Table of minimum direct gaps: crystals of space group Pmn2_1 that contain oxygen

The table gives minimum direct gaps for 14 crystals of space group Pmn2_1 that contain oxygen, calculated with HSE06@PBE in GPAW. The crystal structures were relaxed beforehand with PBE. Mean atomic mass needs no calculation and is derived from the formula.

| crystal | minimum direct gap (eV) | mean atomic mass (u) |
|---|---|---|
| SnSiO4 | 3.539 | 35 |
| GaHO2 | 4.581 | 26 |
| GeSnO4 | 2.366 | 43 |
| HgSO4 | 3.583 | 49 |
| InHO2 | 3.209 | 37 |
| ZrSnO4 | 3.726 | 46 |
| HfGeO4 | 3.546 | 53 |
| Li3PO4 | 7.799 | 14 |
| Li3AsO4 | 6.179 | 20 |
| ZnCdO2 | 1.464 | 52 |
| AlHO2 | 7.524 | 15 |
| Ca2SeSO6 | 5.954 | 29 |
| YHO2 | 6.582 | 30 |
| CaSO4 | 7.795 | 23 |

As a rule, though not in every case, the crystals with a higher mean atomic mass have a smaller minimum direct gap. The tendency fails for HgSO4 and InHO2: mean atomic mass 49 u against 37 u, minimum direct gap 3.583 eV against 3.209 eV. The crystal with the higher mean atomic mass, HgSO4, has the larger minimum direct gap. The largest minimum direct gap is that of Li3PO4, at 7.799 eV, and the smallest is that of ZnCdO2, at 1.464 eV. Averaged over the 3 crystals that contain tin, the minimum direct gap is 3.210 eV, against 5.292 eV for the rest. In the series AlHO2 7.524 eV, GaHO2 4.581 eV, InHO2 3.209 eV, one element moves down its group and the minimum direct gap falls each time.